## Values of density, formation energy and volume per atom across crystals that contain lead

Using the unnamed code at the r2SCAN+rVV10+SOC level, we calculated the density, formation energy and volume per atom of 10 crystals that contain lead. The table summarizes the results. Mean atomic masses follow from the composition and are not outputs of the calculations.

| crystal | structure | mean atomic mass (u) | density (g/cm³) | formation energy (eV/atom) | volume per atom (Å³) |
|---|---|---|---|---|---|
| PbSe | Cmcm | 143.1 | 8.4 | -0.54 | 28.360 |
| PbSe | rock salt | 143.1 | 8.3 | -0.57 | 28.722 |
| HgPb3Se4 | P-43m | 142.3 | 6.5 | -0.24 | 36.419 |
| Hg3PbSe4 | P-43m | 140.6 | 7.5 | -0.23 | 31.102 |
| ZnPbTeSe | R3m | 119.8 | 6.3 | -0.33 | 31.669 |
| CdPbAs2 | I-42d | 117.4 | 6.6 | -0.01 | 29.394 |
| MgBePb2As4 | I-4 | 93.4 | 6.0 | -0.14 | 25.704 |
| CdPbPF | P4/nmm | 92.4 | 7.7 | -0.88 | 19.834 |
| ZnPbS2 | P-6m2 | 84.2 | 5.1 | -0.56 | 27.585 |
| PbH9C3Cl | P2_1/m | 20.6 | 3.0 | -0.17 | 11.505 |

In most cases, the mean atomic mass is higher where the density is higher. CdPbPF departs from this trend: its density of 7.7 g/cm³ exceeds the 6.5 g/cm³ of HgPb3Se4, yet its mean atomic mass of 92.4 u is lower than the 142.3 u of HgPb3Se4. Heavier atoms would raise the density of HgPb3Se4, but they occupy 36.419 Å³ each, compared with 19.834 Å³ in CdPbPF. The larger volume per atom makes HgPb3Se4 the less dense of the two. The highest density belongs to PbSe (Cmcm) (8.4 g/cm³), the lowest to PbH9C3Cl (3.0 g/cm³).